Computed surface energy and mean nearest-neighbour distance for films that contain palladium

What follows is a table of 9 films that contain palladium with their surface energy and mean nearest-neighbour distance, each value calculated with PET-OMAD-S in UPET 0.3.1.

| crystal | crystal structure | film | surface energy (J/m²) | mean nearest-neighbour distance (Å) |
|---|---|---|---|---|
| AuPdSn8(010) | C222 | 5.8 Å | 0.358 | 2.76 |
| PdPtSi2(010) | P2_1/m | 3.6 Å | 1.435 | 2.39 |
| Pd5PtGe3(010) | Amm2 | 11.5 Å | 1.463 | 2.48 |
| Pd2Pt3(100) | C2/m | 12.0 Å | 1.723 | 2.69 |
| PdIr(10-11) | R-3m | 4.7 Å | 2.156 | 2.60 |
| HgPd(110) | P4/mmm | 6.3 Å | 0.975 | 2.78 |
| PdPtSbI(11-20) | P3m1 | 8.5 Å | 0.433 | 2.66 |
| PdF4(100) | I4_1md | 6.6 Å | 0.651 | 1.89 |
| Y2Pd2Pb(100) | P4/mbm | 11.6 Å | 1.156 | 2.83 |

As far as this table goes, the mean nearest-neighbour distance shows no clear dependence on the surface energy. The mean nearest-neighbour distance ranges from 1.89 Å for PdF4(100) up to 2.83 Å for Y2Pd2Pb(100).